Table of ionisation energy, minimum direct gap and electron affinity for films with (001) faces that contain fluorine

The table below lists the ionisation energy, minimum direct gap and electron affinity I have calculated so far for 11 films with (001) faces that contain fluorine, using PBE in GPAW 26.7.0.

| crystal | crystal structure | film | ionisation energy (eV) | minimum direct gap (eV) | electron affinity (eV) |
|---|---|---|---|---|---|
| BaF2(001) | Pnma | 8.0 Å | 6.9 | 6.02 | 1.06 |
| Na3HF2(001) | C2/m | 12.7 Å | 4.7 | 3.88 | 0.77 |
| HfNF(001) | P-1 | 10.6 Å | 5.2 | 2.36 | 2.95 |
| Rb3B3H8F4(001) | – | 10 Å, F at the surface | 6.3 | 5.34 | 1.05 |
| MgF2(001) | Pa-3 | 5.0 Å | 8.3 | 5.69 | 2.61 |
| NaF(001) | rock salt | 7.0 Å | 6.8 | 5.58 | 1.21 |
| Rb2K3F5(001) | – | 14 Å, Rb at the surface | 5.4 | 4.81 | 0.70 |
| K3Ag2F5(001) | – | 14 Å, Ag at the surface | 6.1 | 2.60 | 4.47 |
| Cs2CdF4(001) | I4/mmm | 22.3 Å | 5.5 | 4.55 | 1.52 |
| SnF2(001) | P4_12_12 | 10.6 Å | 5.6 | 3.25 | 2.33 |
| KF(001) | rock salt | 5.4 Å | 5.9 | 5.03 | 0.90 |

The minimum direct gap ranges from 2.36 eV for HfNF(001) to 6.02 eV for BaF2(001). As far as I can see, the minimum direct gap tends to follow the ionisation energy: where the ionisation energy is higher, the minimum direct gap is usually larger too. I note an exception in K3Ag2F5(001) compared with Rb2K3F5(001): its ionisation energy is higher (6.1 eV versus 5.4 eV), while its minimum direct gap is smaller (2.60 eV versus 4.81 eV).